For 7 crystals of space group C2/m, the table shows volume per atom, maximum atomic spin moment and band gap. These are results of vdW-DF-C09 calculations run in SIESTA.

| crystal | volume per atom (Å³) | max. spin moment of an atom (μB) | band gap (eV) |
|---|---|---|---|
| MnBr2 | 25.14 | 4.422 | 1.50 |
| LiCo3O6 | 9.60 | 0.536 | 0.00 |
| Sr2HfRuO6 | 12.79 | 1.264 | 0.00 |
| TiNbV2O8 | 10.45 | 1.252 | 0.00 |
| NbV2IrO8 | 10.39 | 0.781 | 0.00 |
| NbV2RuO8 | 10.27 | 0.358 | 0.00 |
| FePS3 | 18.39 | 3.057 | 0.00 |

The smallest volume per atom is that of LiCo3O6, 9.60 Å³. The largest is that of MnBr2, 25.14 Å³. Crystals with a larger maximum atomic spin moment mostly have a larger volume per atom as well. One exception: LiCo3O6 has a larger maximum atomic spin moment than NbV2RuO8, 0.536 μB against 0.358 μB, but a smaller volume per atom, 9.60 Å³ against 10.27 Å³.